Crystals that contain antimony: computed minimum direct gaps

Using VASP with LAK, the minimum direct gaps were calculated for 8 crystals that contain antimony, and the table below gives the values. All calculations start from structures relaxed earlier with PBEsol. The mean atomic mass follows from the chemical formula alone and is not a result of the calculations.

```
crystal     structure  mean atomic mass (u)  minimum direct gap (eV)
Li2TaSbO6          R3                    41                    4.370
AlSbO4         P3_121                    35                    3.441
Ca4Sb2O        I4/mmm                    60                    1.561
Al2InSb3        I-4m2                    89                    1.531
AlIn2Sb2P        Imm2                    89                    0.798
Ga3Sb2As         Imm2                    88                    0.665
In6SbAsP4          Pm                    84                    0.575
Ga2InSb2As       Imm2                    95                    0.250
```

Li2TaSbO6 has the largest minimum direct gap in the table, 4.370 eV, and Ga2InSb2As the smallest minimum direct gap, 0.250 eV. On the whole, a higher mean atomic mass goes with a smaller minimum direct gap in this table. Al2InSb3 and In6SbAsP4 run against this tendency: the mean atomic mass of Al2InSb3 is higher (89 u against 84 u), yet its minimum direct gap is larger (1.531 eV against 0.575 eV).